### Phonon-limited resistivity at 300 K and formation energy for a set of crystals that contain nitrogen

The table lists the phonon-limited resistivity at 300 K and formation energy of 8 crystals that contain nitrogen, all calculated with r2SCAN in the unnamed code.

```
crystal,structure,resistivity from phonons at 300 K (μΩ cm),formation energy (eV/atom)
ZrTaVN3,P-6,56,-1.28
HfNbN2,Pmm2,38,-1.39
TiTaVN3,P-6,33,-1.34
Ti3VAl2N2,P3m1,33,-1.19
Ti2NbCN2,P3m1,32,-1.47
Hf3TiN4,Pmmm,23,-1.88
ZrTi2N3,P-3m1,20,-1.90
Zr2CN,Pmmn,13,-1.56
```

The formation energy tended to follow the phonon-limited resistivity at 300 K. Crystals whose phonon-limited resistivity at 300 K was higher generally showed a higher formation energy. The tendency did not hold for HfNbN2 and Ti3VAl2N2. HfNbN2 had a phonon-limited resistivity at 300 K of 38 μΩ cm and a formation energy of -1.39 eV/atom, while Ti3VAl2N2 had 33 μΩ cm and -1.19 eV/atom, so the higher phonon-limited resistivity at 300 K came with the lower formation energy. A mean phonon-limited resistivity at 300 K of 41 μΩ cm was found for the 3 crystals that contain vanadium, compared with 25 μΩ cm for the remaining ones. The highest phonon-limited resistivity at 300 K in the table, 56 μΩ cm, was found for ZrTaVN3. The lowest, 13 μΩ cm, was found for Zr2CN.